### Crystals that contain indium: maximum zone-centre phonon frequency without LO shift and Young's modulus

Below are 16 crystals that contain indium. Their maximum zone-centre phonon frequency without LO shift and Young's modulus were calculated with PET-OMat-S. The program was UPET.

```
crystal      structure  max. phonon at Γ, no LO shift (cm⁻¹)  Young's modulus (GPa)
Zr3Ta3In4         Amm2                                 236.6                  150.9
Ga3In4Sb6As        R3m                                 228.0                   54.7
In2Co3Ni3C2      P-4m2                                 648.7                  177.0
Y2Sc3InSb6          Cm                                 208.5                   60.5
ZrInFeAu          P4mm                                 193.5                   88.2
Cr4GaInC2        P-6m2                                 647.2                  224.2
LaIn2Ni           Cmmm                                 228.9                   70.4
ScCrInC          P-6m2                                 588.5                  148.5
Al2Ga3InN6          R3                                 704.5                  253.9
AlGa2In3P6          C2                                 396.2                   95.0
ScAl2InN4        P-42m                                 647.1                  191.7
Li2GdIn        Heusler                                 335.4                   74.4
Al2In4Sb3P3         Cm                                 347.3                   67.0
GaIn3Sb3As          Cm                                 218.8                   55.6
Y4InAgHg2         R-3m                                 136.7                   56.3
Al2GaIn2P5        Imm2                                 427.0                  101.4
```

No crystal in the table has a maximum zone-centre phonon frequency without LO shift above that of Al2Ga3InN6, which is 704.5 cm⁻¹. No crystal has one below that of Y4InAgHg2, which is 136.7 cm⁻¹. Crystals with a higher maximum zone-centre phonon frequency without LO shift mostly have a higher Young's modulus as well. The tendency does not hold for Ga3In4Sb6As and ZrInFeAu. The maximum zone-centre phonon frequency without LO shift of Ga3In4Sb6As is 228.0 cm⁻¹, that of ZrInFeAu is 193.5 cm⁻¹. The Young's modulus of Ga3In4Sb6As is 54.7 GPa, that of ZrInFeAu is 88.2 GPa, so it is lower for Ga3In4Sb6As. Averaged over the 3 crystals that contain carbon, the maximum zone-centre phonon frequency without LO shift is 628.1 cm⁻¹. Averaged over the others, it is 331.4 cm⁻¹.